We calculate the mean nearest-neighbour distance, effective hole mass and minimum direct gap of 8 crystals that contain arsenic with AM05 in SIESTA, and the table below gives the results.

\begin{tabular}{lrrrr}
\hline
crystal & structure & mean nearest-neighbour distance (Å) & hole mass (mₑ) & minimum direct gap (eV) \\
\hline
In5AsP4 & Cm & 2.572 & 0.09 & 0.42 \\
Mg3AsP & Cmme & 2.631 & 0.45 & 0.58 \\
Al6GaAs6N & Cm & 2.308 & 0.21 & 0.61 \\
Al4AsP3 & Amm2 & 2.390 & 0.30 & 1.39 \\
AlGa4As2P3 & R3m & 2.393 & 0.16 & 1.25 \\
NaBeAs & half-Heusler & 2.505 & 0.22 & 2.03 \\
Al2AsP & Cm & 2.405 & 0.28 & 1.73 \\
Al5InAs6 & P3m1 & 2.482 & 0.25 & 1.14 \\
\hline
\end{tabular}

The effective hole mass is largest for Mg3AsP, at 0.45 mₑ, and smallest for In5AsP4, at 0.09 mₑ. We find no clear link between minimum direct gap and effective hole mass here.